Below are 11 crystals of four elements. Their formation energy, Young's modulus and bulk modulus come from calculations with PET-MAD-S 1.6 in UPET.

| crystal | structure | formation energy (eV/atom) | Young's modulus (GPa) | bulk modulus (GPa) |
|---|---|---|---|---|
| K5BaSrSb3 | I-4m2 | -0.8000 | 24.72 | 16.33 |
| Zn3Hg3Te5Se | P31m | -0.3930 | 43.00 | 43.33 |
| Hg10TeSe8S | Cm | -0.2461 | 34.96 | 45.42 |
| ZnCd4Hg3Se8 | Cm | -0.5813 | 42.25 | 48.56 |
| Ga2In2SbAs3 | Pmm2 | -0.3304 | 76.16 | 54.44 |
| In4SbAsP2 | Pmm2 | -0.3104 | 66.93 | 56.42 |
| Al2In3Sb2P3 | Cm | -0.3501 | 76.48 | 58.61 |
| InBSbAs | R3m | 0.1005 | 103.62 | 66.12 |
| Ga2CuPS2 | I-4m2 | -0.6503 | 97.54 | 76.76 |
| AlGa3Sb2N2 | Cm | -0.1139 | 101.81 | 85.46 |
| AlGaB2N4 | P1 | -0.9693 | 269.45 | 209.32 |

- The highest formation energy belongs to InBSbAs, with 0.1005 eV/atom. The lowest formation energy belongs to AlGaB2N4, with -0.9693 eV/atom.
- There is no clear trend between formation energy and Young's modulus in this set of crystals.
- Of the crystals in the table, 3 contain arsenic. On average, their formation energy is -0.1801 eV/atom. For the remaining ones it is -0.5130 eV/atom.